The table below lists the densities of states near the Fermi level of 18 crystals of three elements, which I calculated with r2SCAN+rVV10 in VASP. The structures were relaxed beforehand with PBE+D3(BJ), not with the method used here. The mean atomic mass column comes straight from the formula, not from the calculations.

| crystal | structure | mean atomic mass (u) | DOS within 0.2 eV of the Fermi level (states/eV per atom) |
|---|---|---|---|
| TaSnS4 | P2/m | 71.3 | 0.397 |
| NbFeS4 | P-6m2 | 46.2 | 0.596 |
| TaSn2S6 | P-3m1 | 67.9 | 0.222 |
| TiMoSe4 | P-6m2 | 76.6 | 0.174 |
| VSn2S6 | C2/m | 53.4 | 0.190 |
| VGaTe4 | P-6m2 | 105.2 | 0.640 |
| NbInS4 | P-6m2 | 56.0 | 0.921 |
| NbPtS4 | P2/m | 69.4 | 0.599 |
| NbWS4 | P-6m2 | 67.5 | 0.406 |
| NbAsS4 | P-6m2 | 49.3 | 0.635 |
| TiVS4 | P-3m1 | 37.8 | 0.244 |
| Pt3Se5S | P3m1 | 112.5 | 0.172 |
| ReAsF | P-6m2 | 93.4 | 0.700 |
| AlP3N4 | Pmm2 | 22.0 | 0.243 |
| ZrSnTe4 | P2/m | 120.1 | 0.379 |
| Sb4As3I3 | C2/m | 109.3 | 0.401 |
| NbMoSe4 | P-6m2 | 84.1 | 0.447 |
| Pt3TeSe5 | P3m1 | 123.1 | 0.252 |

I see no clear relation between density of states near the Fermi level and mean atomic mass in this table. NbInS4 has the highest density of states near the Fermi level in the table, 0.921 states/eV per atom, and Pt3Se5S has the lowest density of states near the Fermi level, 0.172 states/eV per atom. Among the entries, 6 crystals contain niobium. Their mean density of states near the Fermi level is 0.601 states/eV per atom, while the others average 0.335 states/eV per atom.